In the table that follows, 11 point defects in crystals that contain sulfur are listed together with their maximum gap near the Fermi level, defect formation energy and maximum shift of a host atom. These values were not measured but calculated, with PBE in the unnamed plane-wave code.

<table>
<tr><th>crystal</th><th>crystal structure</th><th>defect</th><th>max. gap near the Fermi level (eV)</th><th>defect formation energy (eV)</th><th>max. shift of a host atom (Å)</th></tr>
<tr><td>NbReMoS6</td><td>–</td><td>S vacancy (next to 2 Mo and 1 Nb), sheet, cell of 26 atoms</td><td>0.85</td><td>2.7</td><td>0.1</td></tr>
<tr><td>WS2</td><td>–</td><td>W vacancy, sheet, cell of 35 atoms</td><td>0.67</td><td>6.5</td><td>0.1</td></tr>
<tr><td>Ge4Se7S</td><td>C2</td><td>S-on-Se antisite (site 3 of 4), cell of 36 atoms</td><td>1.74</td><td>-0.1</td><td>0.1</td></tr>
<tr><td>Ga3InS6</td><td>R3</td><td>In-on-Ga antisite (site 3 of 3), cell of 30 atoms</td><td>0.33</td><td>0.1</td><td>0.1</td></tr>
<tr><td>Cu3TeS3Cl</td><td>R3m</td><td>Cu vacancy, cell of 31 atoms</td><td>0.76</td><td>0.5</td><td>0.1</td></tr>
<tr><td>Zn3CdSeS3</td><td>Cm</td><td>Zn-on-Cd antisite, +1.6% biaxial strain in the (001) plane, cell of 32 atoms</td><td>1.41</td><td>-0.2</td><td>0.2</td></tr>
<tr><td>In2SeS</td><td>–</td><td>Se vacancy, sheet, cell of 35 atoms</td><td>0.92</td><td>2.0</td><td>0.3</td></tr>
<tr><td>Zr2TeSeS2</td><td>–</td><td>S vacancy (site 2 of 2), sheet, cell of 35 atoms</td><td>0.22</td><td>3.1</td><td>0.5</td></tr>
<tr><td>Na2AgBi3S6</td><td>C2/m</td><td>Bi vacancy (site 1 of 2), cell of 23 atoms</td><td>1.14</td><td>2.9</td><td>0.6</td></tr>
<tr><td>MgCdS2</td><td>P3m1</td><td>O interstitial, cell of 37 atoms</td><td>1.91</td><td>-0.6</td><td>0.7</td></tr>
<tr><td>Sn4Se7S</td><td>–</td><td>Sn vacancy (site 4 of 4), sheet, cell of 35 atoms</td><td>0.54</td><td>3.9</td><td>1.2</td></tr>
</table>

In most cases, a crystal with a higher defect formation energy than another had a smaller maximum gap near the Fermi level. This did not hold for the Bi vacancy in Na2AgBi3S6 and the In-on-Ga antisite in Ga3InS6. The defect formation energy of the Bi vacancy in Na2AgBi3S6 was higher (2.9 eV against 0.1 eV), while its maximum gap near the Fermi level was larger (1.14 eV against 0.33 eV). Among the crystals of the table, the O interstitial in MgCdS2 had the largest maximum gap near the Fermi level, at 1.91 eV, and the S vacancy in Zr2TeSeS2 the smallest, at 0.22 eV.